Each row is one of 21 crystals that contain tellurium. The columns give the maximum zone-centre phonon frequency without LO shift, minimum optical phonon frequency and volume per atom. These are calculated values (PET-MAD-S 1.6+D3(BJ), UPET).

<table>
<tr><th>crystal</th><th>structure</th><th>max. phonon at Γ, no LO shift (cm⁻¹)</th><th>min. optical phonon at Γ (cm⁻¹)</th><th>volume per atom (Å³)</th></tr>
<tr><td>GaIn3TeSe3</td><td>P3m1</td><td>258.36</td><td>17.71</td><td>29.42</td></tr>
<tr><td>In4TeSeS2</td><td>Cm</td><td>294.62</td><td>36.54</td><td>29.52</td></tr>
<tr><td>CdTe</td><td>wurtzite</td><td>146.97</td><td>28.30</td><td>34.55</td></tr>
<tr><td>WTeS</td><td>P-6m2</td><td>408.52</td><td>20.07</td><td>21.24</td></tr>
<tr><td>Zn3Te2S</td><td>I-4m2</td><td>273.04</td><td>56.48</td><td>24.87</td></tr>
<tr><td>MgScTe2I</td><td>I-4m2</td><td>281.61</td><td>-60.05</td><td>34.16</td></tr>
<tr><td>In4Te2SeS</td><td>Cm</td><td>259.05</td><td>36.46</td><td>31.42</td></tr>
<tr><td>Hg4Te3Se</td><td>R3m</td><td>164.35</td><td>12.22</td><td>33.45</td></tr>
<tr><td>MgTe</td><td>wurtzite</td><td>284.67</td><td>39.87</td><td>33.17</td></tr>
<tr><td>HgCdTe2</td><td>P3m1</td><td>146.79</td><td>24.23</td><td>34.74</td></tr>
<tr><td>Cd4TeS3</td><td>P-43m</td><td>272.10</td><td>43.71</td><td>27.17</td></tr>
<tr><td>MoTeSe</td><td>Pmn2_1</td><td>304.62</td><td>12.39</td><td>23.95</td></tr>
<tr><td>BiPTe2Se</td><td>R3m</td><td>293.51</td><td>-28.93</td><td>28.14</td></tr>
<tr><td>InTe</td><td>P6_3/mmc</td><td>208.12</td><td>16.26</td><td>35.42</td></tr>
<tr><td>Ga4TeSe3</td><td>P3m1</td><td>303.53</td><td>18.61</td><td>25.82</td></tr>
<tr><td>AlBiTeSe2</td><td>R3m</td><td>305.88</td><td>34.71</td><td>26.80</td></tr>
<tr><td>BiSb3Te3Se3</td><td>Pm</td><td>184.30</td><td>41.69</td><td>30.54</td></tr>
<tr><td>Al4TeSe2S</td><td>R3m</td><td>450.88</td><td>21.08</td><td>25.44</td></tr>
<tr><td>BiSb3Te6</td><td>Pm</td><td>174.35</td><td>40.47</td><td>33.44</td></tr>
<tr><td>Cd3Hg2Te5</td><td>R3m</td><td>157.53</td><td>12.73</td><td>34.65</td></tr>
<tr><td>Ga5InTe6</td><td>Cm</td><td>285.98</td><td>42.72</td><td>31.14</td></tr>
</table>

Crystals with a higher maximum zone-centre phonon frequency without LO shift tend to have a smaller volume per atom. Compare MgScTe2I (maximum zone-centre phonon frequency without LO shift 281.61 cm⁻¹, volume per atom 34.16 Å³) with BiSb3Te3Se3 (maximum zone-centre phonon frequency without LO shift 184.30 cm⁻¹, volume per atom 30.54 Å³). MgScTe2I has the higher maximum zone-centre phonon frequency without LO shift, yet the larger volume per atom. Likewise, In4TeSeS2 does not follow the trend when set against Zn3Te2S. Its maximum zone-centre phonon frequency without LO shift is higher (294.62 cm⁻¹ versus 273.04 cm⁻¹). But its volume per atom is larger (29.52 Å³ versus 24.87 Å³). Take the 3 crystals that contain mercury. On average, their volume per atom is 34.28 Å³. The other crystals average 29.23 Å³. The volume per atom spans from 21.24 Å³ for WTeS to 35.42 Å³ for InTe. A negative number in this table stands for an imaginary frequency. It means the structure is not stable in this form.